**Crystals that contain sulfur: calculated shear modulus, effective electron mass and bulk modulus**

In the table below are the shear modulus, effective electron mass and bulk modulus of 19 crystals that contain sulfur. These values were not taken from elsewhere but calculated by us with PBE in the unnamed plane-wave code.

```
crystal            shear modulus (GPa)  electron mass (mₑ)  bulk modulus (GPa)
Zr4Te3SO4 (R3)                    38.4               1.270               111.0
Ti2SN2 (Cmc2_1)                   22.2               0.959                42.4
Zr2PtSnS8 (C2/c)                  20.6               0.729                34.2
Mg2AlIn3S8 (R-3m)                 26.6               0.391                67.0
LiAgS (I4/mmm)                     6.3               0.365                31.4
LuHS (P4/nmm)                     60.1               0.353                91.1
Sn4Se5S3 (Cm)                     21.0               0.342                33.2
Sn2Se3S (R-3m)                    20.4               0.310                32.4
ZnBe3TeSe2S (Cm)                  42.5               0.300                67.6
Zr4SeS7 (R3m)                     26.1               0.288                38.9
Na2LiBi3S6 (C2/m)                 23.0               0.251                40.7
Ga2TeS2 (P1)                      16.3               0.228                26.9
Mg6TeSe4S (P3m1)                  15.3               0.206                43.7
Be2CdHgS4 (P3m1)                  27.6               0.187                63.4
Sb2Te2S (P2_1/m)                   7.6               0.174                11.6
Mg3ZnHg2S6 (P3m1)                 18.6               0.158                54.8
CdZnS2 (P3m1)                     22.6               0.143                58.8
Zn6TeSe4S (P3m1)                  26.2               0.094                54.9
Cd6TeSeS4 (C222)                  16.0               0.085                48.0
```

In most cases, the crystals whose shear modulus is higher are also those whose bulk modulus is higher. This tendency does not hold everywhere. Sn4Se5S3 has a higher shear modulus than Mg6TeSe4S (21.0 GPa against 15.3 GPa), yet its bulk modulus of 33.2 GPa is lower than the 43.7 GPa of Mg6TeSe4S. Of all the entries, Zr4Te3SO4 shows the highest bulk modulus, namely 111.0 GPa, and Sb2Te2S the lowest, namely 11.6 GPa.